Below you will find 6 crystals that contain scandium. Their mean nearest-neighbour distance and density were calculated with CHGNet 0.3.0+D3(BJ), and the chgnet package was the program used. The column with the mean atomic mass is worked out from the formula and is not an output of the calculations.

```
crystal	structure	mean nearest-neighbour distance (Å)	mean atomic mass (u)	density (g/cm³)
ScH4NF4	I4/mcm	1.5187	13.90	2.3
ScHO2	Cmc2_1	1.5434	19.49	3.1
ScB3N4	P-43m	1.6955	16.68	3.5
ScAl3N4	P-43m	1.9290	22.74	3.3
ScAl4InN6	Cm	1.9302	29.31	4.2
ScGa3N4	P-43m	1.9821	38.77	5.3
```

Next, compare density and mean nearest-neighbour distance. In this table, a higher density usually goes along with a larger mean nearest-neighbour distance. Looking closely, ScB3N4 and ScAl3N4 do not fit the pattern. The density is 3.5 g/cm³ for ScB3N4 and 3.3 g/cm³ for ScAl3N4, while the mean nearest-neighbour distance is 1.6955 Å for ScB3N4 and 1.9290 Å for ScAl3N4, so the mean nearest-neighbour distance of ScB3N4 is smaller.

The highest density belongs to ScGa3N4, at 5.3 g/cm³. At the other end sits ScH4NF4, whose density of 2.3 g/cm³ is the lowest in the table. No steady trend appears in ScB3N4 3.5 g/cm³, ScAl3N4 3.3 g/cm³, ScGa3N4 5.3 g/cm³. Going down the group for the one element that changes, the density goes up at some steps and down at others.